Each of the 10 crystals of space group Pmm2 that contain selenium in the table has been treated with PBEsol in VASP, and the longitudinal speed of sound and band gap given there are the results of these calculations. Some of the crystals considered here exist only on paper. The calculations say nothing about whether each can be made.

\begin{tabular}{lrr}
\hline
crystal & longitudinal speed of sound (km/s) & band gap (eV) \\
\hline
Mg3CdSeS3 & 5.025 & 1.968 \\
Mg3CdTe3Se & 3.668 & 1.615 \\
Mg3HgSe2S2 & 4.244 & 1.354 \\
ZrHfSeO3 & 3.919 & 0.926 \\
MgHgTeSe & 3.223 & 0.417 \\
Cd4TeSe3 & 3.470 & 0.322 \\
ZnHgTeSe & 3.291 & 0.000 \\
Hg4SeS3 & 3.178 & 0.000 \\
HgSnTeSe & 2.771 & 0.000 \\
TlCuSeS & 3.619 & 0.000 \\
\hline
\end{tabular}

A close match in longitudinal speed of sound does not guarantee a similar band gap. For Mg3CdTe3Se and TlCuSeS, the longitudinal speed of sound is 3.668 km/s and 3.619 km/s, whereas the band gap is 1.615 eV and 0.000 eV. Broadly speaking, longitudinal speed of sound and band gap move together: the crystals whose longitudinal speed of sound is higher mostly show a larger band gap. Counter to this trend, the longitudinal speed of sound of TlCuSeS (3.619 km/s) is higher than that of MgHgTeSe (3.223 km/s), and yet the band gap of TlCuSeS (0.000 eV) is smaller than that of MgHgTeSe (0.417 eV).